# Values of maximum atomic spin moment, work function and density of states near the Fermi level across films with (110) faces

Below are calculated maximum atomic spin moment, work function and density of states near the Fermi level for 7 films with (110) faces. The method throughout is LDA, and the code is GPAW. Before these calculations, all structures had been relaxed with PBE.

```
crystal         crystal structure                     film  max. spin moment of an atom (μB)  work function (eV)  DOS within 0.2 eV of the Fermi level (states/eV per atom)
FeRu(110)                       –   8 Å, Ru at the surface                               2.4                 5.5                                                      1.387
Ta5Fe4Ni6(110)                  –  11 Å, Fe at the surface                               1.8                 5.2                                                      0.939
AlFeCo2(110)                    –   8 Å, Al at the surface                               2.6                 4.9                                                      0.743
AlFe(110)               CsCl type                   10.2 Å                               1.8                 4.7                                                      1.066
Fe3CoB2(110)                 Fmm2                    5.4 Å                               2.5                 4.4                                                      0.921
FeCo(110)               CsCl type                    4.0 Å                               2.7                 4.0                                                      0.689
Co(110)                       fcc                    6.2 Å                               1.8                 3.9                                                      1.280
```

For Ta5Fe4Ni6(110) the density of states near the Fermi level is 0.939 states/eV per atom and the maximum atomic spin moment is 1.8 μB. For Fe3CoB2(110) the density of states near the Fermi level is almost the same, 0.921 states/eV per atom, but the maximum atomic spin moment is 2.5 μB. Where the density of states near the Fermi level is higher, the maximum atomic spin moment is usually smaller.

For FeRu(110) and Ta5Fe4Ni6(110) the rule breaks down. The density of states near the Fermi level is 1.387 states/eV per atom for FeRu(110) and 0.939 states/eV per atom for Ta5Fe4Ni6(110), while the maximum atomic spin moment is 2.4 μB for FeRu(110) and 1.8 μB for Ta5Fe4Ni6(110), so the maximum atomic spin moment of FeRu(110) is larger. The 4 crystals that contain cobalt have a mean maximum atomic spin moment of 2.4 μB. The others average 2.0 μB.